Table of maximum gap near the Fermi level and defect formation energy across point defects in crystals that contain oxygen

This memo covers 11 point defects in crystals that contain oxygen. Their maximum gap near the Fermi level and defect formation energy come from PBEsol calculations run in Quantum ESPRESSO and are given in the table that follows.

```
crystal	crystal structure	defect	max. gap near the Fermi level (eV)	defect formation energy (eV)
GaCuW2O8	P2	O vacancy (site 2 of 4), cell of 23 atoms	0.68	4.702
ZnSnO3	R32	Li interstitial, cell of 41 atoms	1.10	-0.767
MgZnCdO3	P3m1	Zn vacancy, cell of 23 atoms	1.18	5.037
Na3CuO2	Ibam	Na vacancy (4-fold site), cell of 23 atoms	1.34	1.379
MgGaInO4	R3m	O interstitial, cell of 29 atoms	1.53	1.673
CdBiClO2	–	Cd vacancy, sheet, cell of 19 atoms	2.28	4.119
MgZnO2	R-3m	Li interstitial, cell of 29 atoms	2.56	2.800
ZrTi3O8	Pm	O vacancy (site 7 of 8), cell of 23 atoms	2.76	6.043
Zr3HfO8	Amm2	Hf-on-Zr antisite (site 2 of 2), cell of 24 atoms	4.18	-0.300
ScAlO3	R3c	Al-on-Sc antisite, cell of 40 atoms	4.68	1.762
HfSi3O8	C2	O vacancy (site 2 of 4), cell of 23 atoms	4.83	5.492
```

There is no clear connection here between maximum gap near the Fermi level and defect formation energy.

We consider neutral defects only, and the energies assume atoms are exchanged with the pure elements.